Crystals of space group R3m: density of states near the Fermi level and formation energy

Listed below are the density of states near the Fermi level and formation energy of 8 crystals of space group R3m. The numbers come from calculations with PBEsol as the method and GPAW as the code. No calculation enters the mean atomic mass, which follows from the composition given by each formula.

```
crystal     DOS within 0.2 eV of the Fermi level (states/eV per atom)  mean atomic mass (u)  formation energy (eV/atom)
GePbCO                                                            0.1                  77.0                       0.302
InBP2                                                             0.1                  46.9                       0.130
Au2AsCl                                                           0.3                 126.1                       0.103
ZnSiBiAs                                                          0.1                  94.3                       0.052
Ni4CuAgSn2                                                        0.5                  80.5                      -0.018
MgGeAsP                                                           0.4                  50.7                      -0.078
Li2CdSi2Sn                                                        0.2                  50.2                      -0.098
NaVS2                                                             1.0                  34.5                      -1.044
```

The density of states near the Fermi level and the formation energy move mostly in opposite directions: a higher density of states near the Fermi level usually goes with a lower formation energy. The density of states near the Fermi level of Ni4CuAgSn2 is higher than that of Li2CdSi2Sn, 0.5 states/eV per atom compared with 0.2 states/eV per atom, and still its formation energy is higher: -0.018 eV/atom for Ni4CuAgSn2, -0.098 eV/atom for Li2CdSi2Sn. No crystal here exceeds GePbCO in formation energy, which reaches 0.302 eV/atom, and none falls below NaVS2, which comes to -1.044 eV/atom.